We calculated the mean nearest-neighbour distance and density of 11 crystals that contain germanium with PBE, using VASP. The table collects the results. Mean atomic mass is given for reference. It is determined by the formula, not computed.

| crystal | mean nearest-neighbour distance (Å) | density (g/cm³) | mean atomic mass (u) |
|---|---|---|---|
| Zn2GeP2Cl2 (C2) | 2.309 | 3.3 | 48.03 |
| Si3Ge4Sn (P3m1) | 2.450 | 4.3 | 61.69 |
| Si6Ge3Pb2C5 (P3m1) | 2.114 | 5.5 | 53.80 |
| SiGe3O8 (Pmmm) | 1.864 | 5.6 | 31.16 |
| MnGe4Te3Se2 (I4mm) | 2.791 | 5.9 | 88.62 |
| ZrCoSi2Ge2 (R3m) | 2.412 | 5.9 | 58.60 |
| Ni8Si7Ge (Cm) | 2.296 | 6.2 | 46.17 |
| Na2Ni3Pd3Ge4 (P6/mmm) | 2.567 | 6.9 | 69.32 |
| TiVWGe6 (P2) | 2.627 | 8.6 | 79.83 |
| CoGe (P2_13) | 2.381 | 8.8 | 65.78 |
| W5Si9Ge (Fmm2) | 2.613 | 9.9 | 82.97 |

Crystals with a larger mean nearest-neighbour distance mostly have a higher mean atomic mass too. Compare Zn2GeP2Cl2 and Si6Ge3Pb2C5. The mean nearest-neighbour distance of Zn2GeP2Cl2 is larger, 2.309 Å against 2.114 Å, but its mean atomic mass is lower: 48.03 u against 53.80 u.